Computed volume per atom and density of states near the Fermi level across crystals of space group I-4m2

We ran LDA calculations in SIESTA for 8 crystals of space group I-4m2. The table gives the resulting volume per atom and density of states near the Fermi level for each of them.

| crystal | volume per atom (Å³) | DOS within 0.2 eV of the Fermi level (states/eV per atom) |
|---|---|---|
| CoPtB2 | 9.01 | 0.27 |
| Al3AsN2 | 13.43 | 0.09 |
| Ga3AsN2 | 14.35 | 0.09 |
| AlCuAu2 | 14.64 | 0.23 |
| Ga3SbN2 | 15.96 | 0.38 |
| In3AsN2 | 18.90 | 0.16 |
| SiSn | 21.03 | 0.40 |
| InGeBiTe4 | 30.66 | 0.42 |

- Among these crystals, InGeBiTe4 has the largest volume per atom, at 30.66 Å³, while CoPtB2 has the smallest volume per atom, at 9.01 Å³.
- Crystals with a higher density of states near the Fermi level mostly have a larger volume per atom as well, though the trend is not strict.
- Not every crystal fits, though. CoPtB2 has a density of states near the Fermi level of 0.27 states/eV per atom against 0.09 states/eV per atom for Ga3AsN2, but its volume per atom, at 9.01 Å³, is smaller than the 14.35 Å³ of Ga3AsN2.